Results for density of states near the Fermi level and volume per atom of crystals of space group R-3m

The table below lists the density of states near the Fermi level and volume per atom of 17 crystals of space group R-3m. All values were calculated with PBEsol using VASP 6.6.1.

| crystal | DOS within 0.2 eV of the Fermi level (states/eV per atom) | volume per atom (Å³) |
|---|---|---|
| Pd5Ge2 | 0.31 | 15.02 |
| InAu3O2 | 0.04 | 18.88 |
| ErYAg6 | 1.11 | 19.59 |
| Ni4Rh | 1.66 | 11.23 |
| SrAg4Sb2 | 0.17 | 22.48 |
| Mn3Ni3Ge2 | 1.03 | 11.31 |
| TiOF | 0.72 | 9.90 |
| ScAlSiO | 0.13 | 15.73 |
| Nb4WSi5 | 0.63 | 16.33 |
| Fe5Cu3 | 0.99 | 11.18 |
| PtRu3 | 1.00 | 13.77 |
| Tl4As3 | 0.55 | 25.42 |
| HfTa4C5 | 0.27 | 11.18 |
| HfTi4N5 | 0.42 | 9.73 |
| InCu3O2 | 0.08 | 15.43 |
| Nb2CN | 0.32 | 10.83 |
| CrFeRh4Ge2 | 1.00 | 13.41 |

Of all entries, the density of states near the Fermi level of Ni4Rh is the highest, with 1.66 states/eV per atom. The density of states near the Fermi level of InAu3O2 is the lowest, with 0.04 states/eV per atom. The density of states near the Fermi level and the volume per atom do not appear to be related in any clear way for the crystals listed here. A mean density of states near the Fermi level of 0.24 states/eV per atom is obtained for the 4 crystals that contain oxygen, as compared with 0.73 states/eV per atom for the others.